For 16 crystals of space group R3m, I calculated the minimum direct gaps with G0W0@PBE as implemented in VASP 6.6.1. The results are collected in the following table. Before these calculations, I relaxed all structures with PBEsol. The mean atomic mass follows from the formula alone and is not a result of the calculations.

| crystal | minimum direct gap (eV) | mean atomic mass (u) |
|---|---|---|
| Tl3AsS3 | 1.299 | 112 |
| Y2Ni2BiSb | 1.146 | 104 |
| AlGaSbAs | 1.174 | 73 |
| Ga2In2AsP3 | 0.864 | 67 |
| Ga2AsP | 1.847 | 61 |
| GaBAs2 | 0.919 | 58 |
| B2SbAs | 2.134 | 55 |
| AlGaAsP | 2.265 | 51 |
| AlBAs2 | 1.312 | 47 |
| Al5As4P | 2.885 | 47 |
| BaSrTi2O6 | 3.541 | 42 |
| AgPO3 | 3.516 | 37 |
| GaAlN2 | 4.089 | 31 |
| ZnSiN2 | 1.990 | 30 |
| AlBP2 | 2.317 | 25 |
| LiHO | 7.753 | 8 |

The smallest minimum direct gap in this set is that of Ga2In2AsP3 (0.864 eV), and the largest is that of LiHO (7.753 eV). The minimum direct gap and the mean atomic mass mostly move in opposite directions in this table: a larger minimum direct gap usually goes with a lower mean atomic mass. This does not hold for Al5As4P and ZnSiN2. Although the minimum direct gap of Al5As4P is larger (2.885 eV compared with 1.990 eV), its mean atomic mass of 47 u is higher than the 30 u of ZnSiN2. Likewise, Tl3AsS3 does not follow the trend when compared with Ga2In2AsP3. With a minimum direct gap of 1.299 eV, Tl3AsS3 exceeds the 0.864 eV of Ga2In2AsP3, while its mean atomic mass (112 u) is higher than the 67 u found for Ga2In2AsP3. Although their minimum direct gaps are almost equal, at 1.299 eV for Tl3AsS3 and 1.312 eV for AlBAs2, the mean atomic mass differs clearly: 112 u against 47 u.

I should add that these results say nothing about whether each crystal can actually be made. Some have not been made and exist only on paper.